This table reports calculated band gaps for 9 crystals that contain tellurium. The calculations used LDA+U in VASP. The calculations used structures previously relaxed with r2SCAN. The mean atomic mass is not a result of the calculations but follows directly from the chemical formula.

```
crystal         structure  band gap (eV)  mean atomic mass (u)
Cu2SnTe3             Imm2          0.000                 104.8
Zn3Cd2Te4Se           R3m          0.415                 101.0
Zn2TeSe             I-42d          1.298                  84.3
MgZn3Te2Se2            C2          1.462                  79.2
MgZnTeSe               Cc          1.719                  74.1
Mg2TeSe             I-42d          2.132                  63.8
Ti3Ag2P6TeO24          R3          2.375                  29.4
Ti3CuAgP6TeO24         R3          1.867                  28.1
Ti3Cu2P6TeO24          R3          1.487                  26.9
```

Across the table, band gap and mean atomic mass tend to run in opposite directions: crystals with a larger band gap mostly have a lower mean atomic mass. Comparing Mg2TeSe with Ti3Cu2P6TeO24 gives a counterexample. The band gap of Mg2TeSe (2.132 eV) exceeds that of Ti3Cu2P6TeO24 (1.487 eV), while the mean atomic mass of Mg2TeSe (63.8 u) is higher than that of Ti3Cu2P6TeO24 (26.9 u). The band gap ranges from 0.000 eV for Cu2SnTe3 to 2.375 eV for Ti3Ag2P6TeO24.